Table of maximum gap near the Fermi level and maximum atomic spin moment for point defects in crystals that contain cadmium

The table lists the maximum gap near the Fermi level and maximum atomic spin moment of 8 point defects in crystals that contain cadmium, calculated with PBEsol in GPAW.

| crystal | crystal structure | defect | max. gap near the Fermi level (eV) | max. spin moment of an atom (μB) |
|---|---|---|---|---|
| CdSe | zinc blende | 12.5% Mn | 0.2 | 4.12 |
| CdTe | wurtzite | 25% Mn, +1.6% biaxial strain in the (0001) plane | 0.4 | 4.17 |
| MgZnCdO3 | Cm | 25% Ag | 0.4 | 0.31 |
| Mg2CdO3 | C2/m | 5.56% P | 0.9 | 0.20 |
| MgZnCd2S4 | P3m1 | Fe-doped, cell of 32 atoms | 0.9 | 3.16 |
| MgCdSn2O6 | R3 | Au-doped, cell of 40 atoms | 0.9 | 0.51 |
| ZnCdSn2O6 | R3 | In-doped, cell of 40 atoms | 1.1 | 0.05 |
| AlInCdO4 | Cm | Cd vacancy, −1.6% biaxial strain in the (11-20) plane, cell of 27 atoms | 1.4 | 0.24 |

Crystals with a larger maximum atomic spin moment mostly have a smaller maximum gap near the Fermi level. Fe-doped MgZnCd2S4 and MgZnCdO3 with 25% Ag run against this tendency. Fe-doped MgZnCd2S4 has the larger maximum atomic spin moment, 3.16 μB against 0.31 μB, but its maximum gap near the Fermi level, 0.9 eV, is larger than the 0.4 eV of MgZnCdO3 with 25% Ag.